This brief covers 13 crystals of space group P2_1/c. The minimum direct gaps in the table come from my PBE0@PBE calculations in GPAW. Structures had been relaxed with PBE prior to these runs. Unlike the other columns, the mean atomic mass follows from the formula alone.

\begin{tabular}{lrr}
\hline
crystal & mean atomic mass (u) & minimum direct gap (eV) \\
\hline
YNbO4 & 41 & 4.7 \\
ZrO2 & 41 & 6.4 \\
SnPS3 & 49 & 3.3 \\
ZrHfO4 & 56 & 6.3 \\
HfSnO4 & 60 & 4.9 \\
HfO2 & 70 & 6.7 \\
TaNO & 70 & 4.2 \\
HfS2 & 81 & 2.8 \\
BaGa2As2 & 85 & 2.5 \\
Rb2SrPbBr6 & 95 & 4.1 \\
CaMgTe4 & 96 & 2.9 \\
LaAgTeS & 102 & 2.1 \\
HfSe2 & 112 & 2.4 \\
\hline
\end{tabular}

HfO2 has the largest minimum direct gap here (6.7 eV), while LaAgTeS has the smallest (2.1 eV). Where the mean atomic mass is higher, the minimum direct gap is usually smaller.

I note an exception in HfO2 and YNbO4. The mean atomic mass is 70 u for HfO2 and 41 u for YNbO4, and the minimum direct gap is 6.7 eV and 4.7 eV, so the minimum direct gap of HfO2 is larger. The 6 crystals that contain oxygen have a mean minimum direct gap of 5.5 eV. The others average 2.9 eV.